Table of band gaps: crystals of two elements

I computed the band gaps for 12 crystals of two elements with HSE06, using the unnamed code, and collect the results in the following table. I did not calculate the mean atomic mass. It is fixed by the chemical formula alone.

```
crystal               band gap (eV)  mean atomic mass (u)
Sb2Te3 (tetradymite)            0.3                   125
SnSe (Cmcm)                     0.6                    99
PbS (R3m)                       0.9                   120
AgBr (CsCl type)                1.3                    94
BaTe (CsCl type)                1.5                   132
AlP (wurtzite)                  2.7                    29
BaS (NiAs type)                 3.4                    85
KI (CsCl type)                  4.3                    83
NaH (NiAs type)                 4.5                    12
RbCl (rock salt)                6.2                    60
SiO2 (P4_12_12)                 7.5                    20
SiO2 (P3_221)                   7.8                    20
```

The mean atomic mass and the band gap tend to move in opposite directions: where the mean atomic mass is higher, the band gap is mostly smaller. The tendency does not hold for BaTe and SnSe: although the mean atomic mass of BaTe (132 u) is higher than that of SnSe (99 u), the band gap of BaTe (1.5 eV) is larger than that of SnSe (0.6 eV). A further exception is KI against AlP: KI has the higher mean atomic mass (83 u versus 29 u), but its band gap is larger, at 4.3 eV compared with 2.7 eV. In this table SiO2 (P3_221) has the largest band gap, 7.8 eV, and Sb2Te3 the smallest, 0.3 eV.